VASP was used with PBEsol to calculate formation energy and density of states near the Fermi level. The calculations cover 8 crystals of space group I4/mmm. The table below gives the results. The chemical formula alone gives the mean atomic mass. It is listed for reference, not as a calculated result.

```
crystal    mean atomic mass (u)  formation energy (eV/atom)  DOS within 0.2 eV of the Fermi level (states/eV per atom)
Co2NiAg                    71.1                        0.33                                                       1.31
Nb4Ag                      95.9                        0.16                                                       1.10
Nb4CN2                     58.8                       −1.02                                                       0.47
SrHg2As2                  127.7                       −0.37                                                       0.40
NaLi2Ga2                   35.3                       −0.04                                                       0.40
Zr3Ta2CN4                  70.4                       −1.40                                                       0.31
Ba3SnO4                    74.3                       −2.12                                                       0.24
Zn4SnSe5                   77.5                       −0.38                                                       0.19
```

As a rule, the density of states near the Fermi level is higher in crystals whose formation energy is higher. The tendency does not hold for every pair. For Zn4SnSe5, the formation energy is higher than for Zr3Ta2CN4 (−0.38 eV/atom and −1.40 eV/atom), but the density of states near the Fermi level is lower (0.19 states/eV per atom and 0.31 states/eV per atom). The density of states near the Fermi level ranges from 0.19 states/eV per atom for Zn4SnSe5 to 1.31 states/eV per atom for Co2NiAg.